Below are distance to the site's neighbours, change in volume per atom and maximum gap near the Fermi level of 10 point defects in crystals that contain antimony. The values come from PBEsol calculations run in VASP 6.6.1.

| crystal | crystal structure | defect | mean distance to neighbours (Å) | change in volume (%) | max. gap near the Fermi level (eV) |
|---|---|---|---|---|---|
| Al3GaBiSb3 | Pmm2 | Sn-doped, cell of 32 atoms | 2.857 | 2.30 | 0.3 |
| Al3Sb2P | I-4m2 | Se-doped, cell of 30 atoms | 2.612 | 1.11 | 0.7 |
| CuSbS2 | Pnma | Se-doped, cell of 32 atoms | 2.489 | 0.87 | 0.6 |
| CsSbP2O8 | P-3 | 4.17% N | 1.592 | 0.84 | 2.7 |
| Cs2AgSbCl6 | Fm-3m | Te-doped, cell of 30 atoms | 2.735 | 0.65 | 0.9 |
| Rb2Ca2SbAs | P4mm | Ba-doped, +1.5% biaxial strain in the (001) plane, cell of 24 atoms | 4.024 | −0.02 | 1.3 |
| Rb3Au3Sb2 | R-3m | Co-doped, cell of 32 atoms | 2.508 | −0.48 | 0.3 |
| Al4InSb5 | R3m | Ge-doped, cell of 30 atoms | 2.484 | −1.59 | 0.9 |
| Al5Sb2As2P | Cm | Ge-doped, cell of 30 atoms | 2.461 | −1.61 | 0.4 |
| Al2SbAs | R3m | 12.5% Si | 2.428 | −1.75 | 0.4 |

The 5 crystals that contain aluminium have a mean maximum gap near the Fermi level of 0.5 eV. The others average 1.2 eV. In this set, maximum gap near the Fermi level does not follow change in volume per atom in any clear way.